### Point defects in crystals that contain arsenic and their outward shift of the neighbours, maximum gap near the Fermi level and maximum shift of a host atom

Below, 12 point defects in crystals that contain arsenic are compared by their outward shift of the neighbours, maximum gap near the Fermi level and maximum shift of a host atom. Every entry is a calculated result, obtained with PBE in the unnamed code.

| crystal | crystal structure | defect | mean outward shift of neighbours (Å) | max. gap near the Fermi level (eV) | max. shift of a host atom (Å) |
|---|---|---|---|---|---|
| Al5AsP4 | R3m | P-on-Al antisite (site 2 of 5), cell of 70 atoms | 0.06 | 1.12 | 0.190 |
| Ga2AsP | Cm | As vacancy (site 1 of 2), cell of 31 atoms | -0.19 | 0.75 | 0.572 |
| K4Na2Al2As3P | Cm | As-on-Al antisite, cell of 24 atoms | 0.12 | 0.71 | 0.153 |
| Al4SbAs2P | P-42m | As-on-P antisite, cell of 64 atoms | 0.07 | 0.66 | 0.071 |
| Al2In2As3P | Fmm2 | As vacancy (site 2 of 2), cell of 39 atoms | -0.21 | 0.65 | 0.629 |
| Ca2Be4As3P | Cm | P-on-As antisite (site 3 of 3), cell of 50 atoms | -0.07 | 0.65 | 0.074 |
| AlGa2As3 | I-4m2 | Ga-on-Al antisite, cell of 54 atoms | 0.01 | 0.59 | 0.007 |
| Al2SbAs | R3m | As-on-Sb antisite, cell of 28 atoms | -0.14 | 0.51 | 0.147 |
| CuAsH2O4 | Pna2_1 | H vacancy (site 1 of 2), cell of 31 atoms | 0.32 | 0.51 | 0.356 |
| Tl3AsSe3 | R3m | As-on-Tl antisite, cell of 28 atoms | 0.02 | 0.45 | 0.385 |
| AlGa5As6 | R3 | Al-on-As antisite (site 3 of 4), cell of 48 atoms | 0.02 | 0.25 | 0.082 |
| AgBiAsI | R3m | I-on-Bi antisite, cell of 28 atoms | 0.31 | 0.21 | 0.865 |

The maximum shift of a host atom ranges from 0.007 Å for the Ga-on-Al antisite in AlGa2As3 to 0.865 Å for the I-on-Bi antisite in AgBiAsI. In this table, the maximum shift of a host atom and the maximum gap near the Fermi level show no clear relation. The 7 crystals that contain aluminium have a mean maximum shift of a host atom of 0.183 Å. For the others, the mean is 0.450 Å.